# Data set of films that contain caesium: band gap and ionisation energy

The table below gives band gap and ionisation energy for 9 films that contain caesium, calculated with PBEsol using GPAW.

| crystal | crystal structure | film | band gap (eV) | ionisation energy (eV) |
|---|---|---|---|---|
| CsRbTiF6(11-20) | P3m1 | 6.0 Å | 5.06 | 7.592 |
| CsHClF(010) | Ima2 | 3.4 Å | 5.04 | 6.553 |
| Cs2NaBr3(11-20) | P-3m1 | 4.7 Å | 4.14 | 5.640 |
| CsBiClF5(11-20) | – | 8 Å, Cl at the surface | 2.45 | 8.393 |
| CsRbH2(11-20) | R-3m | 8.6 Å | 2.14 | 3.005 |
| CsInO2(11-20) | P6_3/mmc | 5.1 Å | 1.69 | 3.794 |
| Cs2SnBr6(111) | Fm-3m | 18.7 Å | 1.43 | 6.243 |
| Cs2NiO2(110) | I4/mmm | 12.3 Å | 0.96 | 3.636 |
| Cs2ScCoBr6(10-10) | P-3m1 | 6.6 Å | 0.90 | 3.227 |

Across the table, a larger band gap tends to go with a higher ionisation energy. CsHClF(010) and CsBiClF5(11-20) are an example where the tendency fails: the band gap of CsHClF(010) is larger (5.04 eV against 2.45 eV), and still its ionisation energy, 6.553 eV, is lower than the 8.393 eV found for CsBiClF5(11-20). If you separate the 3 crystals that contain fluorine from the others, their mean ionisation energy is 7.513 eV, against 4.258 eV for the remainder.